# Crystals of space group I-42d: band gaps

PBE0@PBE calculations in GPAW supply the band gaps for the 10 crystals of space group I-42d of this table. The crystal structures were relaxed with r2SCAN beforehand. No calculation is needed for the mean atomic mass, which the formula fixes.

| crystal | mean atomic mass (u) | band gap (eV) |
|---|---|---|
| ZnGeP2 | 50.0 | 2.54 |
| GeO2 | 34.9 | 6.49 |
| MgGeAs2 | 61.7 | 2.04 |
| MgSiP2 | 28.6 | 2.62 |
| AgGaS2 | 60.4 | 2.94 |
| SnO2 | 50.2 | 4.68 |
| SiO2 | 20.0 | 8.49 |
| InAlN2 | 42.5 | 3.11 |
| CO2 | 14.7 | 10.79 |
| ZnSnP2 | 61.5 | 2.22 |

Crystals with a larger band gap tend to have a lower mean atomic mass, though not in every case. SnO2 runs against this: its band gap is larger than that of MgSiP2 (4.68 eV against 2.62 eV), yet its mean atomic mass is higher (50.2 u against 28.6 u).

Of the crystals listed, CO2 has the largest band gap, at 10.79 eV, and MgGeAs2 the smallest, at 2.04 eV. Crystals that contain oxygen, 4 in number, average 7.61 eV in band gap. The remaining ones average 2.58 eV. Down one group of the periodic table, the band gap falls at every step: CO2 10.79 eV, SiO2 8.49 eV, GeO2 6.49 eV, SnO2 4.68 eV.